# Maximum atomic spin moment and volume per atom of crystals of three elements

This table gives calculated maximum atomic spin moment and volume per atom for 10 crystals of three elements. All values come from PBE calculations that we run in VASP 6.6.1.

| crystal | structure | max. spin moment of an atom (μB) | volume per atom (Å³) |
|---|---|---|---|
| MnAsO4 | Cmcm | 3.64 | 12.1 |
| Ca5CdFe2 | I4/mcm | 2.36 | 29.2 |
| Mn3Co2Si3 | Cmcm | 1.98 | 11.3 |
| Al4Cd15Fe | R3 | 1.82 | 21.2 |
| Sc5MnBi3 | P6_3/mcm | 1.74 | 22.9 |
| SrCo9Ge4 | I4/mcm | 1.27 | 13.3 |
| Nb4Mn5Mo6 | P4_2/mnm | 1.06 | 14.9 |
| Ti18Fe5Sn4 | Pm | 0.00 | 16.8 |
| La3CoNi2 | Pnma | 0.00 | 22.5 |
| Ni12Sn3Pb | P4/mmm | 0.00 | 13.1 |

With a volume per atom of 22.9 Å³ for Sc5MnBi3 and 22.5 Å³ for La3CoNi2, the two crystals are almost equal in this respect, yet the maximum atomic spin moment is 1.74 μB for Sc5MnBi3 and 0.00 μB for La3CoNi2. The maximum atomic spin moment does not follow the volume per atom in any clear way here. The 4 crystals that contain manganese have a mean maximum atomic spin moment of 2.10 μB, while the others average 0.91 μB.